# Crystals that contain sulfur, calculated volume per atom and density

The volume per atom and density given here for 7 crystals that contain sulfur were calculated, with PBE as the method and GPAW 26.7.0 as the code. Unlike the other columns, the mean atomic mass is simply worked out from the formula.

<table>
<tr><th>crystal</th><th>structure</th><th>volume per atom (Å³)</th><th>mean atomic mass (u)</th><th>density (g/cm³)</th></tr>
<tr><td>Li6CS</td><td>P-6m2</td><td>12.46</td><td>11</td><td>1.4</td></tr>
<tr><td>Be2TeS</td><td>P-4m2</td><td>18.44</td><td>44</td><td>4.0</td></tr>
<tr><td>ZrHfTi2S8</td><td>P1</td><td>18.85</td><td>52</td><td>4.6</td></tr>
<tr><td>Zn2SeS</td><td>P6_3mc</td><td>21.77</td><td>60</td><td>4.6</td></tr>
<tr><td>YTaS4</td><td>C2/c</td><td>21.82</td><td>66</td><td>5.0</td></tr>
<tr><td>NbTeS</td><td>F-43m</td><td>25.12</td><td>84</td><td>5.6</td></tr>
<tr><td>BaS2</td><td>C2/c</td><td>30.16</td><td>67</td><td>3.7</td></tr>
</table>

As a rule, the mean atomic mass tends to be higher where the volume per atom is larger. An example that does not fit is BaS2, whose volume per atom (30.16 Å³) is larger than that of NbTeS (25.12 Å³), although its mean atomic mass (67 u) is lower than that of NbTeS (84 u).